## Results for films that contain silicon: density of states near the Fermi level and work function

The calculations used PBEsol as implemented in VASP 6.6.1. They were carried out for 12 films that contain silicon. The table gives the resulting density of states near the Fermi level and work function. The calculations used structures relaxed earlier with PBE.

```
crystal,crystal structure,film,DOS within 0.2 eV of the Fermi level (states/eV per atom),work function (eV)
TaSiC2(11-20),P3m1,9.7 Å,0.3,4.06
TaSi2(0001),P6_222,11.0 Å,0.7,4.28
MnSi(001),P2_13,9.0 Å,0.6,4.34
TiNbSi2Ge2(100),C2,6.5 Å,0.6,4.34
Ti2SiGe3(100),C2,4.3 Å,0.8,4.52
WSi2(001),I4/mmm,11.8 Å,0.5,4.54
TiVSi4(010),P2_1/m,7.1 Å,0.6,4.56
SiGeC(11-20),P3m1,8.3 Å,0.3,4.62
NiPdSiGe(100),Pmn2_1,10.0 Å,0.4,4.66
TiVCo2Si2(010),P2_1/m,3.6 Å,0.9,4.71
Fe3Si(110),Fm-3m,7.9 Å,0.9,4.86
CoNiSi4(101),P4/mmm,12.4 Å,0.3,4.96
```

A crystal's work function gives no clear hint of its density of states near the Fermi level in this set.